## Calculated formation energy and net spin moment per atom for crystals of space group I4/mcm

The formation energy and net spin moment per atom shown here for 8 crystals of space group I4/mcm come from r2SCAN calculations run in VASP.

```
crystal   formation energy (eV/atom)  net moment per atom (μB)
Cs3MnBr5                      -1.919                      0.56
EuTiO3                        -3.507                      1.39
SrRuO3                        -2.083                      0.40
FeSn2                          0.136                      0.71
CaRuO3                        -2.059                      0.40
VCdO3                         -2.076                      0.20
RuPbO3                        -1.166                      0.38
MnCdO3                        -1.667                      0.60
```

The highest formation energy in the table belongs to FeSn2 (0.136 eV/atom), the lowest to EuTiO3 (-3.507 eV/atom). Formation energy shows no clear dependence on net spin moment per atom here.